**Mean nearest-neighbour distance, density and formation energy of crystals of space group P4/mmm**

This table holds mean nearest-neighbour distance, density and formation energy for 10 crystals of space group P4/mmm. The calculations used PBEsol as implemented in GPAW 26.7.0. The mean atomic mass is not a calculated result. It follows from the formula.

```
crystal,mean nearest-neighbour distance (Å),density (g/cm³),mean atomic mass (u),formation energy (eV/atom)
CaPbBi2,3.431,9.36,166.3,-0.42
CsSnIBr2,3.169,4.33,107.7,-1.27
TiZnAu6,2.830,16.03,161.9,-0.15
Mg2PbPBr3,2.830,4.77,75.2,-0.90
Ti2AgPt,2.755,10.58,99.7,-0.43
WSiGe,2.629,11.12,94.9,-0.22
V3W,2.611,10.20,84.2,-0.04
Mg2ZrHfO6,2.198,5.14,41.4,-2.59
ZrTi2Ge3O9,2.078,5.00,36.6,-2.05
NaCuO,2.008,4.05,34.2,-0.86
```

In most cases, the crystal with the higher formation energy also has the higher density. Not all crystals follow this. NaCuO has a higher formation energy than Mg2ZrHfO6, -0.86 eV/atom against -2.59 eV/atom. Its density, 4.05 g/cm³, is still lower than the 5.14 g/cm³ of Mg2ZrHfO6. The formation energy is highest for V3W, with -0.04 eV/atom, and lowest for Mg2ZrHfO6, with -2.59 eV/atom.